The 7 crystals of space group P3_221 in the table below were treated with PBEsol in the unnamed code, and their calculated volume per atom, minimum direct gap, density and minimum optical phonon frequency are listed.

| crystal | volume per atom (Å³) | minimum direct gap (eV) | density (g/cm³) | min. optical phonon at Γ (cm⁻¹) |
|---|---|---|---|---|
| SiO2 | 12.8 | 6.013 | 2.592 | 119.4 |
| HgO | 16.5 | 1.559 | 10.909 | 35.6 |
| SiS2 | 21.0 | 2.414 | 2.429 | 58.1 |
| HgS | 23.3 | 1.279 | 8.299 | 31.1 |
| SiSe2 | 24.7 | 1.604 | 4.169 | 32.3 |
| HgSe | 25.3 | 0.669 | 9.170 | 26.4 |
| HgTe | 29.8 | 0.551 | 9.131 | 21.9 |

SiO2 shows the largest minimum direct gap (6.013 eV) and HgTe the smallest (0.551 eV). Broadly speaking, the minimum optical phonon frequency follows the minimum direct gap: where one is larger, the other is usually higher. The comparison of SiSe2 with HgO runs counter to this trend. Although SiSe2 has the larger minimum direct gap of the two (1.604 eV against 1.559 eV), its minimum optical phonon frequency is lower (32.3 cm⁻¹ against 35.6 cm⁻¹). In the series HgO 1.559 eV, HgS 1.279 eV, HgSe 0.669 eV, HgTe 0.551 eV, in which a single element is replaced by the next one down its group, the minimum direct gap decreases at each step. Averaged over the 3 crystals that contain silicon, the minimum direct gap is 3.344 eV. For the other crystals the mean is 1.014 eV.